The maximum atomic spin moment and maximum gap near the Fermi level tabulated here were calculated for 14 platinum-doped crystals. The calculations used r2SCAN and were run in the unnamed plane-wave code.

| crystal | crystal structure | defect | max. spin moment of an atom (μB) | max. gap near the Fermi level (eV) |
|---|---|---|---|---|
| GaInCu2O4 | P-3m1 | Pt-doped, cell of 32 atoms | 0.2 | 0.420 |
| AlCuO2 | P6_3/mmc | Pt-doped, cell of 32 atoms | 0.2 | 1.305 |
| CuPN2 | I-42d | Pt-doped, cell of 32 atoms | 0.5 | 0.945 |
| InGaZnO4 | R3m | Pt-doped, cell of 28 atoms | 0.5 | 1.691 |
| SiO2 | P4_12_12 | Pt-doped, cell of 24 atoms | 0.8 | 3.015 |
| ZnSe | wurtzite | Pt-doped, cell of 36 atoms | 0.9 | 0.665 |
| ZnS | wurtzite | Pt-doped, cell of 36 atoms | 0.9 | 1.267 |
| MgSe | zinc blende | Pt-doped, cell of 54 atoms | 0.9 | 1.544 |
| ZnO | wurtzite | Pt-doped, cell of 36 atoms | 1.0 | 0.633 |
| GaN | wurtzite | Pt-doped, cell of 36 atoms | 1.2 | 0.837 |
| MgO | rock salt | Pt-doped, cell of 54 atoms | 1.3 | 1.737 |
| Ni2SiO4 | spinel | Pt-doped, cell of 28 atoms | 1.7 | 0.792 |
| NiSnF6 | R-3 | Pt-doped, cell of 32 atoms | 1.8 | 2.190 |
| BiFeO3 | R3c | Pt-doped, cell of 40 atoms | 3.9 | 1.154 |

Within this set, knowing the maximum atomic spin moment of a crystal says little about its maximum gap near the Fermi level. Averaged over the 3 crystals that contain copper, the maximum atomic spin moment is 0.3 μB. For the remaining crystals the average is 1.4 μB.